Reading a table of point defects in crystals that contain phosphorus: gap between filled and empty levels and maximum atomic spin moment

For this exercise we take 6 point defects in crystals that contain phosphorus and tabulate their gap between filled and empty levels and maximum atomic spin moment. Every value was calculated with PBE, using VASP.

| crystal | crystal structure | defect | gap between filled and empty levels (eV) | max. spin moment of an atom (μB) |
|---|---|---|---|---|
| Al4AsP3 | P-4m2 | P vacancy (site 2 of 2), +1.5% biaxial strain in the (001) plane, cell of 31 atoms | 0.000 | 0.050 |
| Al5As4P | R3m | Al vacancy (site 3 of 5), cell of 29 atoms | 0.000 | 0.114 |
| Al2AsP | R3m | Al-on-As antisite, +1.2% biaxial strain in the (0001) plane, cell of 28 atoms | 0.063 | 0.147 |
| In2AsP | P-4m2 | As interstitial, cell of 33 atoms | 0.000 | 0.159 |
| GaAlP2 | R3m | P vacancy (next to 3 Al and 1 Ga), cell of 27 atoms | 0.026 | 0.192 |
| Ge2AsP | – | 11.1% Si, sheet | 0.403 | 0.198 |

As a general tendency, where the maximum atomic spin moment is larger, the gap between filled and empty levels is larger too. Compare the As interstitial in In2AsP with the Al-on-As antisite in Al2AsP: the As interstitial in In2AsP has the larger maximum atomic spin moment, 0.159 μB as against 0.147 μB, and yet its gap between filled and empty levels (0.000 eV) is smaller than that of the Al-on-As antisite in Al2AsP (0.063 eV).